# Table of shear modulus, longitudinal speed of sound and bulk modulus: crystals that contain oxygen

This table holds shear modulus, longitudinal speed of sound and bulk modulus of 12 crystals that contain oxygen. Each value is an N12 result from VASP.

```json
[
  {"crystal": "MgSiO3", "structure": "R3c", "shear modulus (GPa)": 154.9, "longitudinal speed of sound (km/s)": 10.5, "bulk modulus (GPa)": 241.2},
  {"crystal": "MgTiO3", "structure": "R3c", "shear modulus (GPa)": 83.1, "longitudinal speed of sound (km/s)": 8.4, "bulk modulus (GPa)": 170.5},
  {"crystal": "BaSiO3", "structure": "cubic perovskite", "shear modulus (GPa)": 135.7, "longitudinal speed of sound (km/s)": 7.6, "bulk modulus (GPa)": 204.4},
  {"crystal": "BaTiO3", "structure": "cubic perovskite", "shear modulus (GPa)": 114.9, "longitudinal speed of sound (km/s)": 7.3, "bulk modulus (GPa)": 178.1},
  {"crystal": "Mg2ZnCdO4", "structure": "R-3m", "shear modulus (GPa)": 79.2, "longitudinal speed of sound (km/s)": 6.7, "bulk modulus (GPa)": 163.1},
  {"crystal": "BaGeO3", "structure": "cubic perovskite", "shear modulus (GPa)": 116.0, "longitudinal speed of sound (km/s)": 6.6, "bulk modulus (GPa)": 159.0},
  {"crystal": "BaSrTi2O6", "structure": "R3m", "shear modulus (GPa)": 55.3, "longitudinal speed of sound (km/s)": 5.9, "bulk modulus (GPa)": 124.8},
  {"crystal": "BaTiO3", "structure": "R3m", "shear modulus (GPa)": 49.3, "longitudinal speed of sound (km/s)": 5.4, "bulk modulus (GPa)": 109.8},
  {"crystal": "Rb2KNb3O9", "structure": "P3m1", "shear modulus (GPa)": 31.1, "longitudinal speed of sound (km/s)": 5.2, "bulk modulus (GPa)": 99.1},
  {"crystal": "Rb2KTaNb2O9", "structure": "P3m1", "shear modulus (GPa)": 30.3, "longitudinal speed of sound (km/s)": 5.0, "bulk modulus (GPa)": 108.8},
  {"crystal": "BaO", "structure": "rock salt", "shear modulus (GPa)": 37.1, "longitudinal speed of sound (km/s)": 4.5, "bulk modulus (GPa)": 75.0},
  {"crystal": "PbO", "structure": "rock salt", "shear modulus (GPa)": 38.2, "longitudinal speed of sound (km/s)": 3.7, "bulk modulus (GPa)": 96.6}
]
```

MgSiO3 has the highest longitudinal speed of sound in the table, 10.5 km/s. PbO has the lowest, 3.7 km/s. Bulk modulus and longitudinal speed of sound tend to rise together. A higher bulk modulus usually comes with a higher longitudinal speed of sound.

Against the trend, BaSiO3 has a higher bulk modulus than MgTiO3, 204.4 GPa against 170.5 GPa, and a longitudinal speed of sound that is lower, 7.6 km/s against 8.4 km/s. Split the table into the 3 crystals that contain magnesium and the rest. The mean longitudinal speed of sound is 8.5 km/s in the first group and 5.7 km/s in the second.